Crystals that contain carbon: formation energy, volume per atom and effective electron mass

The values in the table come from SCAN calculations in VASP and give the formation energy, volume per atom and effective electron mass of 14 crystals that contain carbon.

```
crystal      structure  formation energy (eV/atom)  volume per atom (Å³)  electron mass (mₑ)
NaAsCO             R3m                      −0.433                 29.14                0.64
NaPCO              R3m                      −0.590                 19.70                1.38
CaMgC4            Cmmm                       0.067                 15.05                0.47
Si3GeSnC3           C2                       0.255                 13.84                0.24
NaCNO              R3m                      −1.090                 13.51                0.62
KCdHCO3          P-6m2                      −1.353                 13.24                0.36
HfSiC2            P3m1                      −0.191                 12.95                0.37
Hf2Si3C5          P3m1                      −0.218                 12.41                0.71
HfSi2C3         P6_3mc                      −0.181                 12.02                0.64
HfSi4GeC6         P3m1                      −0.124                 11.44                0.83
MgBeC4            Cmmm                       0.479                 11.20                0.41
Si2GeC3         P6_3mc                      −0.080                 10.89                0.45
SiC        zinc blende                      −0.338                 10.31                0.29
Si5C7               P1                       0.744                  9.21                0.54
```

The table shows no clear relation between the effective electron mass and the volume per atom.